Below you'll find mean nearest-neighbour distance and minimum direct gap for 9 crystals of space group Pmm2. These are calculated values (MS2, run in VASP 6.6.1). Mean atomic mass is just worked out from the formula, so it isn't a computed result like the other columns.

| crystal | mean nearest-neighbour distance (Å) | minimum direct gap (eV) | mean atomic mass (u) |
|---|---|---|---|
| NbAlPb2O6 | 2.02 | 1.8 | 63.0 |
| Al2InP3 | 2.39 | 1.9 | 43.6 |
| AlIn7As8 | 2.59 | 0.2 | 89.4 |
| Al3InP3N | 2.24 | 1.3 | 37.8 |
| Ba2ScTaO6 | 2.15 | 1.8 | 59.7 |
| AlGaSbAs | 2.52 | 0.7 | 73.3 |
| CdHgSeS | 2.59 | 0.2 | 106.0 |
| AlGaSbP | 2.46 | 0.6 | 62.4 |
| Ba2TaBiO6 | 2.13 | 2.4 | 76.1 |

The mean nearest-neighbour distance and the minimum direct gap tend to move in opposite directions here. Where the mean nearest-neighbour distance is larger, the minimum direct gap is usually smaller. Al2InP3 doesn't fit that tendency. Its mean nearest-neighbour distance is larger than that of NbAlPb2O6 (2.39 Å against 2.02 Å), yet its minimum direct gap is larger (1.9 eV against 1.8 eV).